The table lists minimum direct gap and interlayer binding energy for 6 sheets that contain iodine, calculated with PBE+D3(BJ) in VASP.

| crystal | form | minimum direct gap (eV) | binding energy of the two layers (J/m²) |
|---|---|---|---|
| CdI2 | turned 180°, I over a deeper I | 2.498 | 0.2134 |
| Zn2PI | parallel, I over I | 0.729 | 0.3156 |
| CuI | turned 180°, I over I | 1.865 | 0.2192 |
| MgI2 | parallel, I over Mg | 3.886 | 0.2061 |
| PbI2 | parallel, I over I | 2.644 | 0.1176 |
| Hf2IBrN2 | turned 180°, I over N | 1.875 | 0.3295 |

The interlayer binding energy ranges from 0.1176 J/m² for PbI2 to 0.3295 J/m² for Hf2IBrN2. Crystals with a higher interlayer binding energy mostly have a smaller minimum direct gap. Not every pair follows this. For MgI2 the interlayer binding energy is 0.2061 J/m², for PbI2 it is 0.1176 J/m², yet the minimum direct gap of MgI2, at 3.886 eV, is larger than the 2.644 eV of PbI2.